Listed here are 8 crystals of space group I-4m2 with their maximum zone-centre phonon frequency without LO shift, formation energy and mean nearest-neighbour distance. The values were calculated with PET-OMat-S, using UPET. The mean atomic mass is not a calculated result but follows directly from the formula.

```
crystal      mean atomic mass (u)  max. phonon at Γ, no LO shift (cm⁻¹)  formation energy (eV/atom)  mean nearest-neighbour distance (Å)
Ga2InBi3                   146.87                                169.99                        0.05                               2.8387
Ga2GeTe2Se2                 89.32                                182.85                       -0.15                               2.6810
AlIn2AsP2                   65.58                                385.79                       -0.34                               2.5118
In2GeS4                     61.50                                301.20                       -0.35                               2.5494
Ti2NiSi                     45.63                                392.78                       -0.49                               2.5640
AlGa2P3                     43.23                                436.70                       -0.49                               2.3828
HfTiCoSi2                   68.29                                507.35                       -0.59                               2.4672
Al2CuAsS2                   42.76                                432.75                       -0.67                               2.3425
```

Crystals with a higher formation energy tend to have a lower maximum zone-centre phonon frequency without LO shift, although the relation is not strict. One exception is AlIn2AsP2: its formation energy of -0.34 eV/atom is higher than the -0.35 eV/atom of In2GeS4, but its maximum zone-centre phonon frequency without LO shift, 385.79 cm⁻¹, is higher than that of In2GeS4, 301.20 cm⁻¹. The maximum zone-centre phonon frequency without LO shift is highest for HfTiCoSi2 and lowest for Ga2InBi3, the two values being 507.35 cm⁻¹ and 169.99 cm⁻¹.